For 13 films with (001) faces, the minimum direct gap, ionisation energy and electron affinity were obtained from HSE06@PBE calculations carried out in GPAW 26.7.0, and the results are compiled below. The crystal structures had been relaxed beforehand with PBEsol.

```
crystal         crystal structure                     film  minimum direct gap (eV)  ionisation energy (eV)  electron affinity (eV)
Hf3Si2O10(001)                  –   8 Å, Si at the surface                      5.3                   8.569                   3.263
NaCl(001)               rock salt                   14.0 Å                      6.4                   7.724                   1.345
RuSe2(001)                   Pa-3                   11.9 Å                      1.2                   5.584                   4.394
Ge(001)                  P4_32_12          7.0 Å, H-capped                      2.2                   5.513                   3.362
Li3Ag2Br5(001)                  –  14 Å, Ag at the surface                      4.3                   5.746                   3.382
ZnWO4(001)                   P2/c                    9.9 Å                      5.0                   9.055                   4.291
HfO2(001)                P4_2/mnm                    6.4 Å                      5.9                   7.707                   1.871
LiAgF4(001)                P2_1/c                    4.0 Å                      3.8                   9.961                   6.210
InSe(001)                    Pnnm                    8.3 Å                      1.9                   5.701                   3.937
CdS2(001)                    Pa-3                    6.3 Å                      2.6                   5.677                   3.478
CsI(001)                rock salt                   11.5 Å                      4.9                   6.116                   1.252
SnSO(001)                   P2_13                    5.7 Å                      1.5                   6.772                   5.317
NaF(001)                rock salt                    6.9 Å                      7.7                   8.613                   0.937
```

A broad inverse correlation between electron affinity and minimum direct gap is observed, with a larger electron affinity mostly going together with a smaller minimum direct gap. This tendency is not followed by ZnWO4(001) and Ge(001). Although the electron affinity of ZnWO4(001) is larger (4.291 eV against 3.362 eV), its minimum direct gap of 5.0 eV is larger than the 2.2 eV of Ge(001). The largest electron affinity is found for LiAgF4(001) (6.210 eV), the smallest for NaF(001) (0.937 eV).